Table of mean nearest-neighbour distance and density for crystals of space group P-6m2

PBE calculations in Quantum ESPRESSO 7.5 supply the mean nearest-neighbour distance and density for the 10 crystals of space group P-6m2 of this table. The mean atomic mass is derived from the formula alone.

```
crystal  mean nearest-neighbour distance (Å)  mean atomic mass (u)  density (g/cm³)
TaZnN2                                  2.19                 68.59            10.49
HfVN2                                   2.15                 64.36            10.46
Ru4SiGe                                 2.51                 84.17            10.11
Ni2CuRu                                 2.54                 70.50             9.74
CoNi2Cu                                 2.47                 59.97             8.96
Nb3AlN4                                 2.19                 45.22             7.14
NbVC2                                   2.14                 41.97             6.74
Al3InN4                                 2.00                 31.47             4.51
MgZnO2                                  2.02                 30.42             4.37
ZrSiO4                                  1.71                 30.55             2.14
```

Ni2CuRu has the largest mean nearest-neighbour distance in the table (2.54 Å). The smallest belongs to ZrSiO4 (1.71 Å). As a rule, the mean nearest-neighbour distance is larger where the mean atomic mass is higher, with some exceptions. TaZnN2 runs against this: its mean atomic mass is higher than that of CoNi2Cu (68.59 u against 59.97 u), yet its mean nearest-neighbour distance is smaller (2.19 Å against 2.47 Å).